### Results for films that contain indium: ionisation energy, minimum direct gap and electron affinity

The ionisation energy, minimum direct gap and electron affinity shown here for 11 films that contain indium come from PBEsol+D3(BJ) calculations run in SIESTA 5.4.2. PBEsol was used beforehand to relax the crystal structures.

| crystal | crystal structure | film | ionisation energy (eV) | minimum direct gap (eV) | electron affinity (eV) |
|---|---|---|---|---|---|
| In5As2P3(11-20) | R3m | 4.2 Å | 5.252 | 1.98 | 3.5 |
| Al2GaIn2As5(11-20) | R3m | 4.1 Å | 5.286 | 1.90 | 3.5 |
| In2Ag3BiO6(010) | C2/m | 10.2 Å | 5.043 | 1.70 | 3.4 |
| InGaZnO4(11-20) | R3m | 8.3 Å | 6.130 | 1.61 | 4.6 |
| GaInP2(100) | Pmn2_1 | 8.0 Å | 5.259 | 1.37 | 4.0 |
| Al3GaInAs5(100) | Imm2 | 8.1 Å | 5.025 | 1.35 | 4.1 |
| GaIn2P3(100) | I-4m2 | 10.1 Å | 5.023 | 1.27 | 4.1 |
| NaInTe2(101) | I4/mcm | 10.8 Å | 4.807 | 1.09 | 3.9 |
| In5Sb3AsP(11-20) | R3m | 6.7 Å | 4.722 | 0.54 | 4.4 |
| GaIn3N4(010) | Cm | 5.2 Å | 5.151 | 0.51 | 4.6 |
| Ga2InSb2P(100) | I-4m2 | 8.5 Å | 4.355 | 0.18 | 4.2 |

Crystals with a larger minimum direct gap mostly have a higher ionisation energy as well. Not every pair follows this. For In5As2P3(11-20), the minimum direct gap is larger than for InGaZnO4(11-20) (1.98 eV against 1.61 eV), but the ionisation energy is lower (5.252 eV against 6.130 eV).

The comparison of GaIn2P3(100) with GaIn3N4(010) gives one more exception. Here GaIn2P3(100) shows the larger minimum direct gap, 1.27 eV against 0.51 eV, whereas its ionisation energy of 5.023 eV is lower than the value of 5.151 eV for GaIn3N4(010). With 1.98 eV, In5As2P3(11-20) has the largest minimum direct gap listed, while Ga2InSb2P(100) has the smallest at 0.18 eV.